The table lists elastic constant C44 and maximum zone-centre phonon frequency without LO shift for 11 crystals that contain indium. We compute all values with MACE-MPA-0 in MACE.

| crystal | C44 (GPa) | max. phonon at Γ, no LO shift (cm⁻¹) |
|---|---|---|
| AlIn3O6 (R3) | 72 | 606.7 |
| InFeAgPd (F-43m) | 59 | 161.3 |
| InNiAgAu (F-43m) | 48 | 153.3 |
| Al3In3P4N2 (P3m1) | 31 | 642.5 |
| AlIn3SbP3 (R3m) | 24 | 363.2 |
| BaIn2SbP (P6_3mc) | 23 | 196.9 |
| La2GaInO6 (R-3) | 22 | 629.3 |
| InBP2 (P-4m2) | 20 | 459.7 |
| ScIn2Cu3O6 (P-3m1) | 16 | 675.2 |
| Ga3InB (Pm-3m) | 9 | 344.2 |
| LiInSe2 (P3m1) | 9 | 379.0 |

We find no clear link between the elastic constant C44 and the maximum zone-centre phonon frequency without LO shift for these crystals.